## Computed surface energy and mean nearest-neighbour distance for films that contain germanium

We calculated the surface energy and mean nearest-neighbour distance of 9 films that contain germanium with PBEsol as implemented in GPAW 26.7.0, and the table that follows reports the values obtained.

```
crystal,crystal structure,film,surface energy (J/m²),mean nearest-neighbour distance (Å)
TiNbGe2(100),Cmmm,5.4 Å,1.970,2.620
SiGeO4(001),P2_1,14.1 Å,1.633,1.660
PtGe(010),Pnma,5.5 Å,1.407,2.461
AuRuGe2(100),Pmn2_1,5.5 Å,1.404,2.448
HfGe2(010),Cmcm,22.1 Å,1.403,2.686
ScGe(001),Cmcm,11.2 Å,1.386,2.649
NiPdGe(001),P4/nmm,18.6 Å,1.280,2.408
Ge3C(100),P-4m2,12.7 Å,0.729,2.144
Ge2SnTe2Se(010),Cm,4.2 Å,0.276,2.776
```

Sorting the crystals by mean nearest-neighbour distance does not bring their surface energy into any recognizable order. The mean nearest-neighbour distance of Ge2SnTe2Se(010), 2.776 Å, is the largest in the set, whereas that of SiGeO4(001), 1.660 Å, is the smallest.